Listed: density of states near the Fermi level, maximum atomic spin moment and work function of 10 films that contain palladium. All values were calculated with PBEsol in GPAW.

```
crystal	crystal structure	film	DOS within 0.2 eV of the Fermi level (states/eV per atom)	max. spin moment of an atom (μB)	work function (eV)
CrPdSb2(10-10)	P-3m1	14.1 Å	0.574	2.88	4.76
Fe2CoPd(001)	Cmcm	8.1 Å	0.869	3.00	4.82
Co5Pd(110)	P4/mmm	5.4 Å	1.391	1.96	4.94
Co2Pd(110)	I4/mmm	5.5 Å	1.092	1.94	4.95
NiPd(10-10)	–	9 Å, Ni at the surface	1.773	0.87	4.98
CoNiPd(110)	I4mm	3.7 Å	1.372	1.99	5.01
CoPd(10-10)	–	9 Å, Co at the surface	1.573	2.01	5.04
Ni2Pd(010)	Immm	3.5 Å	1.738	0.86	5.07
NiPdPt3(100)	–	8 Å, Ni at the surface	1.753	0.80	5.24
Co2PdPt(001)	–	9 Å, Pt at the surface	1.181	1.95	5.38
```

Density of states near the Fermi level: maximum for NiPd(10-10) (1.773 states/eV per atom), minimum for CrPdSb2(10-10) (0.574 states/eV per atom). The maximum atomic spin moment and the density of states near the Fermi level tend to move in opposite directions. An exception is CoPd(10-10): its maximum atomic spin moment is larger than that of Co2Pd(110) (2.01 μB against 1.94 μB), yet its density of states near the Fermi level is higher (1.573 states/eV per atom against 1.092 states/eV per atom). Split by whether they contain nickel, the crystals give mean densities of states near the Fermi level of 1.659 states/eV per atom (4 crystals) and 1.113 states/eV per atom (the rest).